Table of work function, mean nearest-neighbour distance and density of states near the Fermi level for films that contain molybdenum

We list 9 films that contain molybdenum in the table below. Each row shows the work function, mean nearest-neighbour distance and density of states near the Fermi level of one crystal. These values were computed with PBE in Quantum ESPRESSO.

\begin{tabular}{lrrrrr}
\hline
crystal & crystal structure & film & work function (eV) & mean nearest-neighbour distance (Å) & DOS within 0.2 eV of the Fermi level (states/eV per atom) \\
\hline
Ta3Mo3P2N4(10-10) & – & 8 Å, P at the surface & 4.951 & 2.201 & 0.6 \\
Ta3Mo3As2N4(10-10) & – & 8 Å, As at the surface & 4.787 & 2.231 & 0.6 \\
TiTa2W2Mo(010) & – & 14 Å, Ti at the surface & 4.641 & 2.736 & 1.1 \\
RuW2Mo2(100) & – & 13 Å, Ru at the surface & 4.592 & 2.614 & 0.9 \\
MoSi2(001) & I4/mmm & 11.8 Å & 4.470 & 2.558 & 0.4 \\
W3Mo2(100) & – & 13 Å, W at the surface & 4.344 & 2.647 & 0.8 \\
MoGe(10-10) & P6/mmm & 15.6 Å & 4.237 & 2.629 & 0.6 \\
WMo4(100) & C2/m & 19.4 Å & 4.150 & 2.668 & 0.7 \\
HfTiMo2(001) & – & 10 Å, Hf at the surface & 3.308 & 2.669 & 1.2 \\
\hline
\end{tabular}

In most cases, the crystal with the larger mean nearest-neighbour distance also has the higher density of states near the Fermi level. MoSi2(001) and Ta3Mo3P2N4(10-10) form an exception. MoSi2(001) has the larger mean nearest-neighbour distance of the two, with 2.558 Å against 2.201 Å. Its density of states near the Fermi level, however, is lower, with 0.4 states/eV per atom against 0.6 states/eV per atom. Another counterexample involves WMo4(100) and RuW2Mo2(100). Of the two, WMo4(100) has the larger mean nearest-neighbour distance: 2.668 Å, while RuW2Mo2(100) has 2.614 Å. Still, WMo4(100) has a density of states near the Fermi level of 0.7 states/eV per atom, which is lower than the 0.9 states/eV per atom of RuW2Mo2(100). No crystal in the table has a mean nearest-neighbour distance above that of TiTa2W2Mo(010), which is 2.736 Å. None has a mean nearest-neighbour distance below that of Ta3Mo3P2N4(10-10), which is 2.201 Å. WMo4(100) and HfTiMo2(001) have nearly the same mean nearest-neighbour distance, 2.668 Å and 2.669 Å. Their density of states near the Fermi level differs clearly, with 0.7 states/eV per atom against 1.2 states/eV per atom.